Computed density, formation energy and volume per atom for a set of crystals of space group R-3m

Table 1 gives calculated values of density, formation energy and volume per atom for 8 crystals of space group R-3m. The calculations used SevenNet-l3i5 and were run in SevenNet. Unlike the other columns, the mean atomic mass comes from the formula alone.

| crystal | mean atomic mass (u) | density (g/cm³) | formation energy (eV/atom) | volume per atom (Å³) |
|---|---|---|---|---|
| ScInN2 | 47 | 6.317 | -0.817 | 12.34 |
| GeSb2Te4 | 118 | 6.401 | -0.019 | 30.63 |
| Ge5SnN8 | 42 | 6.479 | 0.086 | 10.87 |
| Nb5Al2C3 | 55 | 6.513 | -0.556 | 14.14 |
| Zr4C3N | 52 | 6.631 | -1.119 | 12.99 |
| YFe3 | 64 | 6.913 | -0.137 | 15.40 |
| ZrZn2AuPd4 | 106 | 10.773 | -0.534 | 16.27 |
| RuRe | 144 | 16.442 | 0.001 | 14.51 |

Where the volume per atom is larger, the mean atomic mass is usually higher as well. One exception concerns ZrZn2AuPd4 and RuRe. Of the two, ZrZn2AuPd4 has the larger volume per atom, at 16.27 Å³ compared with 14.51 Å³. Its mean atomic mass of 106 u is nevertheless lower than the 144 u found for RuRe. GeSb2Te4 shows the largest volume per atom in the table, with 30.63 Å³. Ge5SnN8 lies at the other end, with 10.87 Å³.